The work function and density of states near the Fermi level shown for these 8 films with (10-10) faces come from AM05 calculations run in SIESTA 5.4.2. Relaxation of the crystal structures was done first, with PBE.

| crystal | crystal structure | film | work function (eV) | DOS within 0.2 eV of the Fermi level (states/eV per atom) |
|---|---|---|---|---|
| HfN(10-10) | NiAs type | 8.2 Å | 3.062 | 0.35 |
| TaN(10-10) | P-62m | 15.1 Å | 3.380 | 0.35 |
| MgIn5(10-10) | P-62m | 10.1 Å | 3.758 | 0.47 |
| Li2Ga4PtRh(10-10) | R-3m | 3.8 Å | 3.414 | 0.55 |
| TiTaB2(10-10) | R-3m | 3.7 Å | 2.964 | 0.64 |
| Ti2CN(10-10) | P-3m1 | 5.2 Å | 2.354 | 0.67 |
| YRe2(10-10) | P6_3/mmc | 4.7 Å | 2.401 | 0.94 |
| NbReSi(10-10) | P-62m | 6.0 Å | 4.194 | 1.01 |

For Ti2CN(10-10) and YRe2(10-10), the work function is close, at 2.354 eV and 2.401 eV. The density of states near the Fermi level, at 0.67 states/eV per atom and 0.94 states/eV per atom, is not. The work function and the density of states near the Fermi level vary here without a clear connection. The 3 crystals that contain nitrogen have a mean density of states near the Fermi level of 0.46 states/eV per atom. The others average 0.72 states/eV per atom.